Chlorine-doped crystals and their substitution energy and maximum gap near the Fermi level

Here are 8 chlorine-doped crystals, and for each one we've got the substitution energy and maximum gap near the Fermi level, computed with PBE using CP2K.

```
crystal   crystal structure                                                               defect  substitution energy (eV)  max. gap near the Fermi level (eV)
Al2S3                  P6_1                                           Cl-doped, cell of 30 atoms                     1.330                                 3.1
MgO               rock salt                                           Cl-doped, cell of 54 atoms                     6.526                                 4.1
SiGeO4                   C2                                           Cl-doped, cell of 36 atoms                     4.918                                 3.8
MgPbSeS                 R3m                                           Cl-doped, cell of 28 atoms                     0.337                                 0.7
ZnCdTeSe                R3m                                           Cl-doped, cell of 28 atoms                     0.557                                 0.5
La2O3                 P-3m1                                           Cl-doped, cell of 30 atoms                     4.580                                 3.5
LiGaS2                I-42d                                           Cl-doped, cell of 32 atoms                     1.051                                 2.3
PbS                  I4/mmm  Cl-doped, −0.5% biaxial strain in the (001) plane, cell of 32 atoms                    -0.204                                 0.2
```

Of all the crystals listed, Cl-doped MgO comes out with the highest substitution energy, 6.526 eV, while Cl-doped PbS has the lowest, -0.204 eV. Roughly speaking, crystals with a larger maximum gap near the Fermi level tend to have a higher substitution energy too. It doesn't hold for Cl-doped MgPbSeS compared with Cl-doped ZnCdTeSe. Its maximum gap near the Fermi level is larger (0.7 eV against 0.5 eV), yet its substitution energy, at 0.337 eV, is lower than that of Cl-doped ZnCdTeSe, at 0.557 eV.

We treat the defects as neutral, with energies for atoms exchanged with the pure elements.